Computed density, band gap and lattice parameter a for a set of crystals with the rutile structure that contain oxygen

In what follows, 6 crystals with the rutile structure that contain oxygen are compared by their density, band gap and lattice parameter a, all calculated with N12 in VASP 6.6.1.

```
crystal  density (g/cm³)  band gap (eV)   a (Å)
Li2O                1.78           3.52  4.2753
VO2                 4.81           0.00  4.5212
ZrO2                5.43           3.70  4.8311
PbO2                9.38           0.00  4.9918
Na2O                2.10           1.09  5.2036
K2O                 2.04           0.74  6.0804
```

In this table the lattice parameter a and the band gap show no clear relation. In the series Li2O 4.2753 Å, Na2O 5.2036 Å, K2O 6.0804 Å, the lattice parameter a increases steadily from one member to the next. The lattice parameter a ranges from 4.2753 Å for Li2O to 6.0804 Å for K2O.